Calculated volume per atom, shear modulus and bulk modulus of crystals that contain gallium

We calculated the volume per atom, shear modulus and bulk modulus of 9 crystals that contain gallium using GFN1-xTB as implemented in tblite. The table below collects the values. These results did not reveal which crystals could be made in practice. Some of them existed only on paper.

| crystal | structure | volume per atom (Å³) | shear modulus (GPa) | bulk modulus (GPa) |
|---|---|---|---|---|
| Al3Ga2InAs4P2 | P1 | 22.7 | 24.1 | 54.34 |
| Ga2InAs2P | I-4m2 | 24.2 | 26.8 | 63.43 |
| Ga8SbAsP6 | Cm | 23.4 | 34.2 | 64.68 |
| Ga8SbP7 | Cm | 23.2 | 35.2 | 66.20 |
| Al2Ga2SbAsP2 | Cm | 23.1 | 30.7 | 66.24 |
| GaIn3AsN3 | Amm2 | 18.1 | 24.5 | 72.89 |
| ZnGa4CdO8 | C2/m | 11.5 | 37.4 | 97.09 |
| MgGa4CdO8 | R3m | 11.4 | 33.1 | 98.50 |
| MgGa2O4 | Imma | 10.6 | 57.5 | 119.64 |

- No crystal in the table exceeded the volume per atom of Ga2InAs2P, which came to 24.2 Å³, and none fell below the 10.6 Å³ of MgGa2O4.
- Crystals with a higher bulk modulus mostly had a smaller volume per atom.
- A counterexample came from Ga8SbAsP6 and Al3Ga2InAs4P2: with 64.68 GPa the bulk modulus of Ga8SbAsP6 was higher than the 54.34 GPa of Al3Ga2InAs4P2, but its volume per atom of 23.4 Å³ was larger than 22.7 Å³.
- Among the 3 crystals that contain oxygen, the volume per atom averaged 11.2 Å³, against 22.4 Å³ among the rest.